# Calculated band gap, electron affinity and ionisation energy of films that contain titanium

This step of the workflow collects the band gap, electron affinity and ionisation energy of 15 films that contain titanium, each calculated with r2SCAN using VASP 6.6.1. The crystal structures used here were relaxed beforehand with PBEsol.

```
crystal          crystal structure                    film  band gap (eV)  electron affinity (eV)  ionisation energy (eV)
BaSrTiO4(100)                 I4mm                   9.8 Å          2.073                    1.82                     3.9
TiSiC2(11-20)                 P3m1                   4.9 Å          0.610                    3.74                     4.4
Cs2TiPCl(11-20)              P-6m2                   4.3 Å          1.025                    1.92                     2.9
ZrTiO4(001)                   C2/m                  14.5 Å          3.354                    3.83                     7.2
TiGeO4(001)                P-42_1m                  11.8 Å          2.060                    4.11                     6.2
TiGe2O6(001)                    C2                   5.8 Å          2.829                    4.77                     7.6
TiZnO3(0001)                   R-3                   4.6 Å          3.222                    3.03                     6.3
Ti2SeO3(001)                     –  9 Å, Se at the surface          1.935                    5.02                     7.0
ZrTiS4(010)                 P2_1/m                   3.7 Å          1.662                    4.95                     6.6
Ti2SO3(001)                      –   9 Å, S at the surface          2.317                    5.16                     7.5
Hf2Ti2SeO7(100)                  –  8 Å, Se at the surface          2.996                    4.35                     7.3
CaTiO3(001)                   Pnma                   8.0 Å          2.710                    3.69                     6.4
TiO2(001)                   P2_1/c                   9.9 Å          3.177                    4.86                     8.0
TiAlN2(11-20)                 P3m1                   6.3 Å          0.668                    2.93                     3.6
TiVO4(100)                    Cmmm                  12.9 Å          0.218                    5.96                     6.2
```

The ionisation energy mostly follows the band gap, so that a larger band gap tends to come with a higher ionisation energy. Ti2SO3(001) and TiZnO3(0001) are one counterexample. The band gap of TiZnO3(0001) (3.222 eV) is larger than that of Ti2SO3(001) (2.317 eV), but the ionisation energy of TiZnO3(0001) (6.3 eV) is lower than that of Ti2SO3(001) (7.5 eV). A further exception concerns BaSrTiO4(100) and ZrTiS4(010). BaSrTiO4(100) has the larger band gap of the two (2.073 eV against 1.662 eV), yet its ionisation energy of 3.9 eV is lower than the 6.6 eV of ZrTiS4(010). The ionisation energy ranges from 2.9 eV for Cs2TiPCl(11-20) to 8.0 eV for TiO2(001).